Computed band gap and formation energy for crystals of space group Pnnm

The table below lists the band gap and formation energy of 9 crystals of space group Pnnm, as calculated with PBEsol in Quantum ESPRESSO 7.5. It should be stated that the mean atomic mass follows from the formula alone and is not a calculated quantity.

```json
[
  {"crystal": "OsSb2", "mean atomic mass (u)": 144.58, "band gap (eV)": 0.3, "formation energy (eV/atom)": -0.01},
  {"crystal": "Pt2Si", "mean atomic mass (u)": 139.41, "band gap (eV)": 0.0, "formation energy (eV/atom)": -0.49},
  {"crystal": "OsAs2", "mean atomic mass (u)": 113.36, "band gap (eV)": 0.6, "formation energy (eV/atom)": -0.22},
  {"crystal": "CoSb2", "mean atomic mass (u)": 100.82, "band gap (eV)": 0.0, "formation energy (eV/atom)": -0.19},
  {"crystal": "OsP2", "mean atomic mass (u)": 84.06, "band gap (eV)": 0.8, "formation energy (eV/atom)": -0.60},
  {"crystal": "NiAs2", "mean atomic mass (u)": 69.51, "band gap (eV)": 0.0, "formation energy (eV/atom)": -0.28},
  {"crystal": "SiN", "mean atomic mass (u)": 21.05, "band gap (eV)": 1.5, "formation energy (eV/atom)": -0.97},
  {"crystal": "CoB4", "mean atomic mass (u)": 20.43, "band gap (eV)": 0.0, "formation energy (eV/atom)": -0.09},
  {"crystal": "Mg3B2O6", "mean atomic mass (u)": 17.32, "band gap (eV)": 5.3, "formation energy (eV/atom)": -2.73}
]
```

For the series OsP2 0.8 eV, OsAs2 0.6 eV, OsSb2 0.3 eV, which changes one element down a group, the band gap diminishes at each step without interruption. Crystals with a larger band gap tend to have a lower formation energy, although the relation is not strict. The comparison of OsSb2 with Pt2Si runs against this tendency. Although the band gap of OsSb2 is larger, at 0.3 eV compared with 0.0 eV, its formation energy of −0.01 eV/atom is higher than the −0.49 eV/atom of Pt2Si.